Calculated density and volume per atom are given for 8 crystals of space group I4mm that contain carbon. The calculations used r2SCAN and were run in the unnamed code. The mean atomic mass requires no calculation beyond the formula of each crystal.

```
crystal   density (g/cm³)  mean atomic mass (u)  volume per atom (Å³)
Ti2VC2N              5.38                  30.8                  9.50
Ti2VCN2              5.51                  31.1                  9.38
Ti2NbC2N             6.06                  37.8                 10.35
Ti2NbCN2             6.23                  38.1                 10.16
MoSiC                6.02                  45.3                 12.52
NbMo2CN2             8.33                  54.1                 10.80
TaNbMoC3            10.28                  67.6                 10.93
WSiC                 9.83                  74.6                 12.61
```

The mean atomic mass and the volume per atom broadly rise together: a higher mean atomic mass usually comes with a larger volume per atom. Ti2VCN2 and Ti2VC2N do not follow this tendency. Ti2VCN2 has the higher mean atomic mass (31.1 u against 30.8 u), but its volume per atom (9.38 Å³) is smaller than that of Ti2VC2N (9.50 Å³). In this table the volume per atom is largest for WSiC and smallest for Ti2VCN2, with values of 12.61 Å³ and 9.38 Å³.